The density and volume per atom of crystals that contain tin

Using PET-OMat-S in UPET 0.3.1, we calculated the density and volume per atom of 10 crystals that contain tin, and the results are collected in the table below. The figure for mean atomic mass is no product of the calculations: the formula fixes it.

| crystal | mean atomic mass (u) | density (g/cm³) | volume per atom (Å³) |
|---|---|---|---|
| SnPb2Te2S (Cm) | 137 | 7.003 | 32.42 |
| SnPb5Se3S3 (C2/m) | 124 | 7.311 | 28.16 |
| AgSn2 (I4/mmm) | 115 | 7.857 | 24.33 |
| Ge2SnPb2C (I-4m2) | 115 | 6.987 | 27.35 |
| LiSnBi (half-Heusler) | 112 | 5.715 | 32.41 |
| SnPbO3 (Cmcm) | 75 | 8.454 | 14.69 |
| SiSn (Ama2) | 73 | 4.370 | 27.89 |
| Si4Ge6SnPb (Pm) | 73 | 4.876 | 24.81 |
| Ru2SnPb3O9 (P4/mmm) | 72 | 9.136 | 13.16 |
| Ca2SnPbO6 (I4/m) | 50 | 6.049 | 13.78 |

No crystal in the table has a volume per atom above that of SnPb2Te2S, which comes to 32.42 Å³, and none falls below that of Ru2SnPb3O9, at 13.16 Å³. A higher mean atomic mass tends to go with a larger volume per atom in this table. The trend is not without exceptions. The mean atomic mass of AgSn2 is higher than that of SiSn, 115 u compared with 73 u, but the volume per atom of AgSn2 is smaller: 24.33 Å³ against 27.89 Å³.